Computed densities of states near the Fermi level of selected crystals of three elements

For 8 crystals of three elements, the table lists densities of states near the Fermi level as calculated at the LDA level in GPAW. The geometries come from a prior relaxation with PBE. The mean atomic mass is not a calculated result but follows directly from the formula.

```
crystal   structure  DOS within 0.2 eV of the Fermi level (states/eV per atom)  mean atomic mass (u)
Cu3AuSn4       C2/m                                                        0.3                107.81
CoNi3Si2      P-3m1                                                        0.6                 48.53
ScAgC2       P4/nmm                                                        0.2                 44.21
TaCrC2         R-3m                                                        0.7                 64.24
CoNiMo2        Pmmm                                                        0.8                 77.38
TiWO4          Cmmm                                                        0.6                 49.28
CoNiSi2      P4/mmm                                                        0.6                 43.45
CuAuSn2        Pnnm                                                        0.3                124.48
```

The density of states near the Fermi level and the mean atomic mass do not follow each other in any clear way here. At the top end of density of states near the Fermi level is CoNiMo2 with 0.8 states/eV per atom. At the bottom end is ScAgC2 with 0.2 states/eV per atom.